# Table of crystals that contain bromine with band gaps

This table holds band gaps of 15 crystals that contain bromine. None of it is measured. I calculated everything with rev-vdW-DF2 in VASP 6.6.1. The structures were relaxed beforehand with PBE+D3(BJ). Unlike the other columns, the mean atomic mass needs no calculation. The formula gives it.

| crystal | structure | mean atomic mass (u) | band gap (eV) |
|---|---|---|---|
| BiBr3 | P-3 | 112.17 | 2.709 |
| Bi2SBr2O | P-4m2 | 104.30 | 1.109 |
| Ba2GaAuBr8 | P4mm | 98.38 | 0.000 |
| TaGaAs2Br2 | Pm | 93.39 | 0.317 |
| AlAuPBr | R3m | 83.71 | 0.000 |
| MoAsBr | R3m | 83.59 | 0.401 |
| NbBr4 | C2/m | 82.50 | 0.776 |
| NbSe2Br2 | C2/m | 82.13 | 0.614 |
| Nb2Se3SBr4 | Cm | 77.44 | 0.796 |
| NbSeSBr2 | Cm | 72.75 | 1.036 |
| AgSbBr2F2 | P4mm | 71.24 | 0.000 |
| Nb2Br5Cl3 | Cm | 69.17 | 0.790 |
| Nb2SeS3Br4 | Cm | 68.06 | 1.088 |
| NbPBr | P-6m2 | 67.93 | 0.000 |
| NbS2Br2 | C2/m | 63.37 | 1.300 |

There is no obvious link between the band gap and the mean atomic mass in these data. The band gap hardly differs between Bi2SBr2O (1.109 eV) and Nb2SeS3Br4 (1.088 eV). The mean atomic mass does: 104.30 u against 68.06 u. Some of these crystals exist only on paper. Whether all of them can be made is not something these calculations show.